Below are the band gaps of 11 crystals that contain zinc. The values come from TASK calculations done in GPAW, not from measurement. We did not relax the structures with the same method: that step was done with PBEsol. The mean atomic mass is not a result of the calculations. It follows directly from the formula.

| crystal | structure | band gap (eV) | mean atomic mass (u) |
|---|---|---|---|
| SrZn2As2 | P-3m1 | 1.3 | 73.64 |
| KZnSb | P-6m2 | 1.5 | 75.41 |
| SrZn2N2 | P-3m1 | 1.6 | 49.28 |
| SrZn2P2 | P-3m1 | 1.6 | 56.07 |
| CaZn2P2 | P-3m1 | 1.6 | 46.56 |
| KZnAs | P6_3/mmc | 1.7 | 59.80 |
| LiZnP | half-Heusler | 2.1 | 34.43 |
| Mg2ZnHgSe4 | Cm | 2.3 | 78.81 |
| ZnO | rock salt | 2.3 | 40.69 |
| ZnBeSe2 | P3m1 | 3.9 | 58.08 |
| Hf4Zn3SnO12 | Im-3 | 4.8 | 61.04 |

The band gap ranges from 1.3 eV for SrZn2As2 to 4.8 eV for Hf4Zn3SnO12. In this table, the band gap and the mean atomic mass show no clear relation. The 3 crystals that contain strontium have a mean band gap of 1.5 eV, the others one of 2.5 eV.